Listed below are the work function and density of states near the Fermi level of 6 films with (10-10) faces. All values were obtained from BEEF-vdW calculations in VASP. Prior to these calculations, the crystal structures were relaxed with r2SCAN.

\begin{tabular}{lrrrr}
\hline
crystal & crystal structure & film & work function (eV) & DOS within 0.2 eV of the Fermi level (states/eV per atom) \\
\hline
CaAs(10-10) & P-62m & 18.0 Å & 3.365 & 0.189 \\
Ta2AlC(10-10) & P6\_3/mmc & 13.3 Å & 4.414 & 0.474 \\
TiMoC2(10-10) & R-3m & 5.3 Å & 4.392 & 0.572 \\
Ti3In3Ir2(10-10) & P-62m & 19.0 Å & 4.291 & 0.584 \\
Ti3Sn(10-10) & P6\_3/mmc & 15.2 Å & 4.410 & 1.355 \\
Zr6ZnSb2(10-10) & P-62m & 6.6 Å & 3.857 & 1.479 \\
\hline
\end{tabular}

With 4.414 eV, the work function of Ta2AlC(10-10) is the largest in the set. With 3.365 eV, that of CaAs(10-10) is the smallest. The work function and the density of states near the Fermi level show no systematic relation here. Grouping the table by whether the crystals contain titanium gives a mean work function of 4.364 eV for those 3 crystals and 3.879 eV for the others.